**Table of Young's modulus and bulk modulus for crystals of space group C2/m**

This update covers 7 crystals of space group C2/m, with the Young's modulus and bulk modulus of each calculated with MACE-MPA-0 in MACE.

```
crystal,Young's modulus (GPa),bulk modulus (GPa)
Ti2Co3Pt2Ir,320,241.34
Lu4ZrSe4O4,100,73.25
Zr4Hf2C3N3,364,240.15
Lu4HfSe4O4,104,78.05
Lu4TiSe4O4,113,80.44
TaNb5N6,422,398.32
Cr2GaAuO4,107,104.75
```

The Young's modulus is highest for TaNb5N6 and lowest for Lu4ZrSe4O4, with values of 422 GPa and 100 GPa. On the whole, the bulk modulus follows the Young's modulus upward, although some crystals may not fit the trend. The trend does not hold for Zr4Hf2C3N3 compared with Ti2Co3Pt2Ir. With 364 GPa against 320 GPa, Zr4Hf2C3N3 has the higher Young's modulus, but its bulk modulus of 240.15 GPa is lower than that of Ti2Co3Pt2Ir, which is 241.34 GPa. In the series Lu4TiSe4O4 113 GPa, Lu4ZrSe4O4 100 GPa, Lu4HfSe4O4 104 GPa, the steps down the group do not push the Young's modulus consistently one way. For the 4 crystals that contain oxygen, the Young's modulus comes to 106 GPa on average, against 369 GPa for the remaining ones. Whether all of these crystals can be made is not something these calculations tell us, and some are known only on paper.